The minimum direct gap and volume per atom of 15 crystals that contain nitrogen are shown below. They were computed with VASP 6.6.1 at the PBE+D3(BJ) level. The mean atomic mass comes from the formula alone, not from the calculations. Whether all of these crystals can be made is not shown by such calculations. Some of them exist only on paper.

\begin{tabular}{lrrrr}
\hline
crystal & structure & mean atomic mass (u) & minimum direct gap (eV) & volume per atom (Å³) \\
\hline
Cs2Zn3SeN2 & P6/mmm & 71 & 0.4 & 29.3 \\
Ga4N3Cl3 & Cm & 43 & 2.1 & 19.3 \\
ZrNCl & R-3m & 47 & 2.1 & 17.2 \\
Al6PN5 & P-6m2 & 22 & 1.4 & 16.5 \\
SiGePb2N4 & P3m1 & 71 & 1.5 & 15.7 \\
Ti2BrN2F & Pmm2 & 37 & 0.6 & 14.8 \\
AgAsNF & R3m & 54 & 1.4 & 13.5 \\
Al2B4SbN5 & Amm2 & 24 & 0.6 & 13.2 \\
HgH4C4N2Cl2 & C2/m & 27 & 2.4 & 13.2 \\
GePN3 & Amm2 & 29 & 1.2 & 11.9 \\
GaAlN2 & Pmn2\_1 & 31 & 2.9 & 11.0 \\
ZnSiN2 & R3m & 30 & 0.7 & 10.5 \\
AlN & wurtzite & 20 & 4.2 & 10.4 \\
NaH4C3N3O4 & P-1 & 11 & 4.6 & 9.9 \\
AlB3N4 & P-4m2 & 14 & 3.5 & 6.9 \\
\hline
\end{tabular}

Crystals with a higher mean atomic mass mostly have a larger volume per atom as well. GaAlN2 and Al6PN5 are an exception. GaAlN2 has the higher mean atomic mass (31 u against 22 u). Yet its volume per atom is smaller, at 11.0 Å³ against 16.5 Å³. Of the crystals in the table, Cs2Zn3SeN2 has the largest volume per atom, at 29.3 Å³. AlB3N4 has the smallest, at 6.9 Å³.